The table below lists the outward shift of the neighbours, maximum gap near the Fermi level and defect formation energy of 16 aluminium vacancies, calculated at the PBE level with VASP.

| crystal | crystal structure | defect | mean outward shift of neighbours (Å) | max. gap near the Fermi level (eV) | defect formation energy (eV) |
|---|---|---|---|---|---|
| AlN | wurtzite | Al vacancy, −1.5% biaxial strain in the (0001) plane, cell of 35 atoms | 0.178 | 3.22 | 6.4 |
| LaYAl2O6 | R32 | Al vacancy, cell of 39 atoms | 0.144 | 4.46 | 11.6 |
| Al6Sb2As3P | Cm | Al vacancy (site 2 of 6), cell of 35 atoms | -0.216 | 0.80 | 3.5 |
| Al4GaN5 | C2/m | Al vacancy (site 2 of 2), cell of 29 atoms | 0.123 | 3.50 | 6.9 |
| Al5InN6 | Cm | Al vacancy (site 5 of 5), cell of 35 atoms | 0.283 | 1.85 | 8.8 |
| Al2GaInO6 | R3 | Al vacancy (site 1 of 2), cell of 39 atoms | 0.219 | 2.47 | 11.8 |
| ScAlGa2N4 | P-42m | Al vacancy, cell of 31 atoms | 0.330 | 1.73 | 8.6 |
| Al2SbAs | P-4m2 | Al vacancy (next to 4 As), cell of 31 atoms | -0.054 | 0.93 | 3.4 |
| Al5CuS8 | F-43m | Al vacancy (6-fold site), cell of 27 atoms | 0.030 | 1.62 | 4.9 |
| Al2GaN3 | R3 | Al vacancy (site 1 of 2), cell of 47 atoms | 0.201 | 2.38 | 9.0 |
| Al2GaSb3 | P3m1 | Al vacancy (site 1 of 2), cell of 23 atoms | -0.262 | 0.29 | 2.2 |
| Al2Ga3InP6 | Cm | Al vacancy (site 2 of 2), cell of 23 atoms | -0.053 | 1.01 | 4.6 |
| ScAlN2 | C2/m | Al vacancy, +1% biaxial strain in the (11-20) plane, cell of 35 atoms | 0.147 | 1.13 | 7.5 |
| AlBN2 | Cm | Al vacancy (5-fold site), −0.5% biaxial strain in the (001) plane, cell of 31 atoms | 0.009 | 2.31 | 5.4 |
| Al2Ga2GeO8 | Cm | Al vacancy (6-fold site), cell of 25 atoms | 0.203 | 2.49 | 12.2 |
| ScAlO3 | C2/m | Al vacancy, cell of 29 atoms | 0.205 | 3.51 | 11.2 |

The maximum gap near the Fermi level is largest for the Al vacancy in LaYAl2O6 (4.46 eV) and smallest for the Al vacancy in Al2GaSb3 (0.29 eV). Across the table, the defect formation energy generally follows the maximum gap near the Fermi level: where the maximum gap near the Fermi level is larger, the defect formation energy is usually higher too. This trend does not hold for every pair, however. Of the Al vacancy in AlN and the Al vacancy in Al5InN6, the Al vacancy in AlN has the larger maximum gap near the Fermi level (3.22 eV against 1.85 eV), yet its defect formation energy (6.4 eV) is lower than that of the Al vacancy in Al5InN6 (8.8 eV).

Energies of the neutral defects are given relative to the pure elements, with which the atoms are exchanged.